The following table gives the entropy at 298 K, maximum zone-centre phonon frequency without LO shift and Young's modulus for 19 crystals of space group I4_1/amd that contain oxygen. These values come from PET-OMAD-S calculations carried out in UPET.

| crystal | entropy at 298 K (J/(K·mol of atoms)) | max. phonon at Γ, no LO shift (cm⁻¹) | Young's modulus (GPa) |
|---|---|---|---|
| CaWO4 | 24.02 | 956.0 | 73 |
| YTaO4 | 23.58 | 914.7 | 113 |
| LuVO4 | 22.47 | 853.1 | 127 |
| LuAsO4 | 22.17 | 831.8 | 143 |
| LiInO2 | 21.70 | 555.1 | 164 |
| CaCrO4 | 20.36 | 924.5 | 82 |
| SnO2 | 19.75 | 718.6 | 122 |
| YVO4 | 19.36 | 888.7 | 132 |
| YAsO4 | 19.27 | 850.9 | 149 |
| LuPO4 | 18.49 | 1014.6 | 172 |
| ScAsO4 | 17.85 | 877.0 | 182 |
| TiO2 | 17.50 | 612.1 | 148 |
| GeO2 | 15.87 | 789.9 | 227 |
| YPO4 | 15.76 | 1027.2 | 170 |
| SnSiO4 | 15.63 | 977.3 | 237 |
| HfSiO4 | 15.37 | 1000.7 | 278 |
| ZrSiO4 | 14.50 | 985.5 | 258 |
| ScPO4 | 14.14 | 1052.7 | 213 |
| ZrCO4 | 11.66 | 980.0 | 297 |

Of the crystals in the table, CaWO4 has the highest entropy at 298 K (24.02 J/(K·mol of atoms)) and ZrCO4 the lowest entropy at 298 K (11.66 J/(K·mol of atoms)). The Young's modulus mostly decreases as the entropy at 298 K increases. LuVO4 departs from this trend. Its entropy at 298 K is higher than that of CaCrO4 (22.47 J/(K·mol of atoms) against 20.36 J/(K·mol of atoms)), yet its Young's modulus is higher (127 GPa against 82 GPa). The 3 crystals that contain silicon have a mean entropy at 298 K of 15.17 J/(K·mol of atoms), compared with 19.00 J/(K·mol of atoms) for the others.